**Computed band gaps for crystals of space group Cm that contain phosphorus**

The table below collects the band gaps for 13 crystals of space group Cm that contain phosphorus, computed with PBE+D3(BJ) in VASP 6.6.1. Just so it's clear where the structures come from, they had been relaxed with PBEsol beforehand, not with the method used for these values. One column doesn't come from the calculations at all. The mean atomic mass follows directly from each formula.

| crystal | mean atomic mass (u) | band gap (eV) |
|---|---|---|
| GaB3P2N2 | 24 | 0.00 |
| GaInB6P4N4 | 27 | 0.00 |
| Al4AsP3 | 34 | 1.46 |
| Al2AsP | 40 | 1.44 |
| Al2In2PN3 | 45 | 0.00 |
| Al5In2AsP6 | 45 | 1.50 |
| Al5In2SbAsP5 | 51 | 0.90 |
| AlIn3P4 | 62 | 1.22 |
| Al5In2Sb3AsP3 | 64 | 0.64 |
| Al5In2Sb4AsP2 | 71 | 0.54 |
| In4AsP3 | 78 | 0.37 |
| Al2In4Sb3P3 | 81 | 0.18 |
| In7As3P4 | 82 | 0.23 |

Knowing the band gap of one of these crystals wouldn't let us guess its mean atomic mass with any confidence. The 3 crystals that contain nitrogen have a mean band gap of 0.00 eV, and the rest a mean of 0.85 eV.